Here are 6 crystals of space group P6_3/mcm with their volume per atom and lattice parameter c. Every value comes from a PBE+D3(BJ) calculation run in VASP.

| crystal | volume per atom (Å³) | c (Å) |
|---|---|---|
| TiCl3 | 23.336 | 5.644 |
| TiBr3 | 27.394 | 5.894 |
| HfCl3 | 25.578 | 5.914 |
| MoBr3 | 27.989 | 5.963 |
| ZrCl3 | 26.071 | 6.008 |
| ZrBr3 | 30.180 | 6.177 |

ZrBr3 has the largest lattice parameter c in the table, at 6.177 Å, and TiCl3 the smallest, at 5.644 Å. The lattice parameter c generally follows the volume per atom. Crystals with a larger volume per atom mostly show a larger lattice parameter c, even if not all of them do. Compare TiBr3 with HfCl3. TiBr3 has a larger volume per atom, 27.394 Å³ against 25.578 Å³, and still its lattice parameter c, at 5.894 Å, is smaller than that of HfCl3, at 5.914 Å. Moving one element down its group gives TiCl3 5.644 Å, ZrCl3 6.008 Å, HfCl3 5.914 Å. The lattice parameter c neither rises nor falls all the way.